# Gallium-doped crystals: maximum atomic spin moment and gap between filled and empty levels

The table lists the maximum atomic spin moment and gap between filled and empty levels of 8 gallium-doped crystals, which we calculate with PBEsol in SIESTA. The structures come from a prior relaxation with r2SCAN.

```
crystal      crystal structure                      defect  max. spin moment of an atom (μB)  gap between filled and empty levels (eV)
AlAgSiO4                   I-4  Ga-doped, cell of 35 atoms                              0.11                                     0.000
Si3Ge3N8                    P3  Ga-doped, cell of 28 atoms                              0.54                                     0.000
SiO2                      Ibam  Ga-doped, cell of 54 atoms                              0.15                                     0.000
In2Si2O7                 Fd-3m  Ga-doped, cell of 44 atoms                              0.10                                     0.000
Rb4Ni3Pd3S8                 C2  Ga-doped, cell of 36 atoms                              0.59                                     0.043
SiCO4                     P2_1  Ga-doped, cell of 24 atoms                              0.46                                     0.155
LiNbO3                     R3c  Ga-doped, cell of 40 atoms                              0.57                                     0.306
WSnO4                    P2_13  Ga-doped, cell of 24 atoms                              0.62                                     0.903
```

A larger maximum atomic spin moment tends to go with a larger gap between filled and empty levels in this set. Ga-doped Si3Ge3N8 and Ga-doped SiCO4 run against this tendency: Ga-doped Si3Ge3N8 has the larger maximum atomic spin moment of the two (0.54 μB against 0.46 μB), yet its gap between filled and empty levels, 0.000 eV, is smaller than that of Ga-doped SiCO4, 0.155 eV. Averaged over the 5 crystals that contain silicon, the gap between filled and empty levels comes to 0.031 eV, against 0.417 eV for the rest.